# Calculated volume per atom and minimum optical phonon frequency of crystals that contain gallium

For 12 crystals that contain gallium, the table gives volume per atom and minimum optical phonon frequency. The values come from r2SCAN+rVV10 calculations run in VASP.

\begin{tabular}{lrrr}
\hline
crystal & structure & volume per atom (Å³) & min. optical phonon at Γ (cm⁻¹) \\
\hline
Ga4TeSe2S & P3m1 & 25.20 & 25.2 \\
GaInTeSe & P-6m2 & 30.01 & 24.2 \\
AlGaBiP & Pmm2 & 25.36 & 51.5 \\
GaInSe2 & P-3m1 & 27.02 & 14.7 \\
AlGaSbP & Pmm2 & 24.30 & 58.0 \\
GaInS2 & R3m & 23.74 & 61.0 \\
Ga2TeS & P-6m2 & 25.88 & 14.0 \\
GaInTe2 & R3m & 33.14 & 41.5 \\
GaInS2 & P6\_3mc & 23.84 & 21.7 \\
GaIn3Sb4 & P-43m & 33.15 & 40.4 \\
GaInSe2 & P6\_3mc & 27.02 & 18.0 \\
Ga2TeSe & P-3m1 & 27.46 & 30.8 \\
\hline
\end{tabular}

The highest minimum optical phonon frequency in the table belongs to GaInS2 (R3m), at 61.0 cm⁻¹, and the lowest to Ga2TeS, at 14.0 cm⁻¹. In this table, volume per atom and minimum optical phonon frequency show no clear relation. The 5 crystals that contain selenium have a mean minimum optical phonon frequency of 22.6 cm⁻¹, the others one of 41.2 cm⁻¹.